## Computed effective electron mass and band gap of selected crystals that contain silicon

Using mBJ as implemented in VASP 6.6.1, the effective electron mass and band gap of 14 crystals that contain silicon were calculated. The results are shown below. Structural relaxation had been done earlier, with PBE. The mean atomic mass is included for comparison. It follows from the formula and was not calculated.

| crystal | electron mass (mₑ) | band gap (eV) | mean atomic mass (u) |
|---|---|---|---|
| Zr2SiGeO8 (Cmm2) | 2.37 | 3.9 | 34 |
| Y3Si6N11 (P4bm) | 2.15 | 4.1 | 29 |
| ZrSiN2O (Cm) | 1.87 | 3.8 | 33 |
| HfSiN2O (Cm) | 1.64 | 4.5 | 50 |
| SiGeS4 (I-4) | 1.29 | 3.2 | 38 |
| MnSiO4 (Cmmm) | 0.91 | 1.1 | 25 |
| SnSiO4 (C222_1) | 0.82 | 5.1 | 35 |
| SiGeO4 (P2_1) | 0.77 | 6.7 | 27 |
| Ag6WSiO8 (R3) | 0.60 | 1.8 | 62 |
| Hf2SiSnO8 (Cmm2) | 0.57 | 4.3 | 53 |
| SiGe3Sn4N8 (P1) | 0.52 | 1.7 | 52 |
| Hf3Si3N8 (P-6) | 0.50 | 3.3 | 52 |
| MgSiO3 (C2/m) | 0.44 | 6.2 | 20 |
| MgSiP2 (I-42d) | 0.39 | 2.2 | 29 |

Of all entries, MgSiP2 has the smallest effective electron mass at 0.39 mₑ, and Zr2SiGeO8 the largest at 2.37 mₑ. No clear connection between the effective electron mass and the band gap can be seen among these crystals.